### Formation energy, band gap and mean nearest-neighbour distance of crystals that contain calcium

Using the unnamed code, the formation energy, band gap and mean nearest-neighbour distance were calculated at the PBEsol level for 13 crystals that contain calcium, and the values are summarised in the following table.

| crystal | formation energy (eV/atom) | band gap (eV) | mean nearest-neighbour distance (Å) |
|---|---|---|---|
| SrCa (P4/mmm) | 0.02 | 0.000 | 4.005 |
| CaGaO (P4/nmm) | -1.82 | 0.000 | 2.404 |
| Ca3CdPt3Pb (R-3m) | -0.24 | 0.000 | 2.907 |
| Ca2Cd3As3 (P4mm) | -0.42 | 0.000 | 2.906 |
| SrCaSbI (P4/mmm) | -1.30 | 0.000 | 3.163 |
| CaLiGa (P-6m2) | -0.26 | 0.000 | 2.908 |
| Sr3Ca4La (Im-3m) | 0.07 | 0.000 | 3.822 |
| CaZn5CdNi5 (P3m1) | -0.12 | 0.000 | 2.512 |
| Ca3SnSe4 (Pmmm) | -1.63 | 1.101 | 2.942 |
| Ca3Zn2CdSe3S3 (P31m) | -1.23 | 1.530 | 2.475 |
| Cs4Ca4SbAs2P (I4mm) | -0.85 | 1.622 | 3.187 |
| Ca2ZrTiO6 (P4/mcc) | -3.25 | 2.833 | 2.064 |
| SrCaTi2O6 (R3) | -3.17 | 3.652 | 1.977 |

- Values of the formation energy range from -3.25 eV/atom for Ca2ZrTiO6 to 0.07 eV/atom for Sr3Ca4La.
- The formation energy broadly decreases as the band gap increases across the table.
- This tendency is not without exceptions. Cs4Ca4SbAs2P has a larger band gap than CaGaO (1.622 eV against 0.000 eV), yet its formation energy is higher (-0.85 eV/atom against -1.82 eV/atom).
- Crystals that contain oxygen, of which there are 3, show a mean formation energy of -2.75 eV/atom, against -0.60 eV/atom for the rest of the table.

Calculations with PBEsol usually give band gaps smaller than the measured ones, and the values here should be read with this in mind.